The table lists the elastic constant C12 and lattice parameter a of 10 crystals of space group I4mm that contain nitrogen, calculated with PET-MAD-S 1.6 in UPET.

```
crystal	C12 (GPa)	a (Å)
LaScInN3	46	3.366
LuScInN3	63	3.273
Zr3Hf4C3N4	169	3.257
Zr4Hf3C2N5	171	3.255
Ti2VC2N	184	3.000
HfTi2CN2	197	3.094
Zr3Hf3TiN7	201	3.203
ZrHfNbN3	208	3.183
ZrHf2Nb2N5	219	3.166
HfNbVN3	249	3.084
```

The elastic constant C12 and the lattice parameter a tend to move in opposite directions: a higher elastic constant C12 usually goes with a smaller lattice parameter a. Compared with Ti2VC2N, ZrHfNbN3 has a higher elastic constant C12 (208 GPa against 184 GPa) but a larger lattice parameter a (3.183 Å against 3.000 Å), which runs against the trend.

Some of the crystals considered here exist only on paper, and the calculations do not show whether all of them can be made.